## Computed electron affinity, ionisation energy and band gap of films that contain silicon

Scope: 7 films that contain silicon. Quantities: electron affinity, ionisation energy and band gap. All were calculated with revPBE in GPAW. The input structures had already been relaxed using PBEsol.

| crystal | crystal structure | film | electron affinity (eV) | ionisation energy (eV) | band gap (eV) |
|---|---|---|---|---|---|
| SiO2(0001) | P3_221 | 5.5 Å | 4.450 | 8.1 | 3.666 |
| Al2SiGeO7(010) | Cm | 11.8 Å | 3.897 | 7.0 | 3.069 |
| SiGeN2O(001) | P2_1 | 19.3 Å | 3.322 | 6.2 | 2.864 |
| Si2GeN4(010) | P2_1/m | 7.4 Å | 4.574 | 5.7 | 1.127 |
| CdSiP2(11-20) | R3m | 3.9 Å | 4.114 | 5.5 | 1.385 |
| Si3GeSn2(100) | Imm2 | 4.1 Å, H-capped | 3.336 | 4.8 | 1.467 |
| Si2GeSn(11-20) | R3m | 8.2 Å, H-capped | 3.255 | 4.5 | 1.265 |

SiO2(0001) has the largest band gap in the table, at 3.666 eV. Si2GeN4(010) has the smallest, at 1.127 eV. Sorting by band gap roughly sorts by ionisation energy too. A larger band gap mostly means a higher ionisation energy. Si3GeSn2(100) and Si2GeN4(010) go against this. Si3GeSn2(100) has the larger band gap (1.467 eV against 1.127 eV), yet its ionisation energy is lower: 4.8 eV against 5.7 eV. Grouped by whether they contain oxygen: mean band gap is 3.200 eV for the 3 that do and 1.311 eV for those that do not.